# Calculated mean nearest-neighbour distances of crystals of space group R3m

Calculations with PBEsol in VASP were carried out for 9 crystals of space group R3m, and the resulting mean nearest-neighbour distances are collected below. Mean atomic masses are given for reference and were obtained from the formulae, not from the calculations. It should be kept in mind that some of these crystals are known only from calculations. Whether all of them can be made is not shown here.

| crystal | mean atomic mass (u) | mean nearest-neighbour distance (Å) |
|---|---|---|
| Si2GeC | 35.2 | 2.03 |
| Al4InP4N | 36.1 | 2.25 |
| SrCaNF | 40.2 | 2.50 |
| TiVWC2 | 61.3 | 2.08 |
| GaB3Sb3P | 62.3 | 2.18 |
| AlGa4In3As8 | 78.1 | 2.49 |
| Ga6InSb5N2 | 83.6 | 2.38 |
| Al2In3Sb4N | 89.9 | 2.55 |
| CdHg3Te3S | 141.1 | 2.67 |

Values of the mean nearest-neighbour distance range from 2.03 Å for Si2GeC to 2.67 Å for CdHg3Te3S. The mean atomic mass and the mean nearest-neighbour distance tend to rise together, with a higher mean atomic mass usually accompanied by a larger mean nearest-neighbour distance. One departure from this is found for TiVWC2 compared with Al4InP4N. The mean atomic mass is higher for TiVWC2 (61.3 u against 36.1 u), but the mean nearest-neighbour distance is smaller (2.08 Å against 2.25 Å). For GaB3Sb3P, a higher mean atomic mass is obtained than for SrCaNF (62.3 u against 40.2 u). Even so, the mean nearest-neighbour distance of GaB3Sb3P (2.18 Å) is smaller than that of SrCaNF (2.50 Å), so this pair runs counter to the tendency as well.